**Crystals of space group P3m1: elastic constant C13 and density**

For 15 crystals of space group P3m1, the table gives the elastic constant C13 and density as calculated with PET-OMat-S in UPET 0.3.1. We take the mean atomic mass from the formula, so it does not depend on the calculations.

```
crystal	mean atomic mass (u)	C13 (GPa)	density (g/cm³)
TiAlCo	45	86.3	5.2
Al3Ga4BAs4N4	45	52.8	4.7
AlGaSbP3	52	24.7	3.6
CdCuO2	52	88.5	6.1
Zn8Se3S5	58	35.0	4.5
GaNiCu	64	89.8	8.4
AlGa2SbAs2	73	26.6	4.7
NiPtGe3	94	78.5	9.3
Co3IrRu3	96	133.7	12.4
Co7Au2Sn3	97	102.6	10.8
MnNiPt	103	87.0	12.5
GaIn2Sb2As	103	22.0	5.3
NiPtRu2	114	159.7	13.9
Hg6Se5S	136	27.6	7.5
GaAuBi2	171	32.8	8.5
```

NiPtRu2 has the highest elastic constant C13 in the table (159.7 GPa), and GaIn2Sb2As has the lowest elastic constant C13 (22.0 GPa). The data show a broad trend in which the elastic constant C13 is higher where the density is higher. The tendency does not hold for GaIn2Sb2As and Zn8Se3S5. With a density of 5.3 g/cm³, GaIn2Sb2As exceeds Zn8Se3S5 (4.5 g/cm³) in this respect, but its elastic constant C13 of 22.0 GPa is lower than that of Zn8Se3S5, which is 35.0 GPa. The elastic constant C13 separates TiAlCo (86.3 GPa) clearly from GaIn2Sb2As (22.0 GPa), even though their values of density are nearly equal at 5.2 g/cm³ and 5.3 g/cm³. For the 3 crystals that contain antimony, we find a mean elastic constant C13 of 24.4 GPa. The remaining crystals average 81.2 GPa.